**Maximum shift of a host atom, defect formation energy and density of states near the Fermi level of nitrogen vacancies**

The rows hold 7 nitrogen vacancies. Their maximum shift of a host atom, defect formation energy and density of states near the Fermi level are calculated values, obtained with PBE in VASP 6.6.1.

<table>
<tr><th>crystal</th><th>crystal structure</th><th>defect</th><th>max. shift of a host atom (Å)</th><th>defect formation energy (eV)</th><th>DOS within 0.4 eV of the Fermi level (states/eV per atom)</th></tr>
<tr><td>In4P3N</td><td>P-43m</td><td>N vacancy, cell of 31 atoms</td><td>0.15</td><td>0.913</td><td>0.124</td></tr>
<tr><td>Al3GaPN3</td><td>P3m1</td><td>N vacancy (next to 1 Al and 3 Ga), cell of 31 atoms</td><td>0.45</td><td>2.573</td><td>0.117</td></tr>
<tr><td>ZrHfTiN3</td><td>P3m1</td><td>N vacancy (next to 3 Ti and 3 Zr), cell of 23 atoms</td><td>0.10</td><td>2.813</td><td>0.384</td></tr>
<tr><td>HfTi2N3</td><td>P-3m1</td><td>N vacancy (next to 3 Hf and 3 Ti), cell of 23 atoms</td><td>0.07</td><td>2.976</td><td>0.421</td></tr>
<tr><td>Zr2HfN3</td><td>P-3m1</td><td>N vacancy (next to 6 Zr), cell of 23 atoms</td><td>0.04</td><td>3.145</td><td>0.354</td></tr>
<tr><td>ZrHf3CN3</td><td>R3m</td><td>N vacancy (site 1 of 3), cell of 31 atoms</td><td>0.04</td><td>3.211</td><td>0.288</td></tr>
<tr><td>Ti4Al2CN</td><td>P-3m1</td><td>N vacancy, cell of 31 atoms</td><td>0.06</td><td>4.599</td><td>0.547</td></tr>
</table>

At the top for defect formation energy stands the N vacancy in Ti4Al2CN, with 4.599 eV. At the bottom stands the N vacancy in In4P3N, with 0.913 eV. Crystals with a higher defect formation energy tend to have a smaller maximum shift of a host atom. The N vacancy in Ti4Al2CN breaks the tendency. With 4.599 eV, its defect formation energy is higher than the 3.145 eV of the N vacancy in Zr2HfN3. Its maximum shift of a host atom of 0.06 Å is larger than the 0.04 Å of the N vacancy in Zr2HfN3. Neutral defects only. Each energy assumes atoms are exchanged with the pure elements.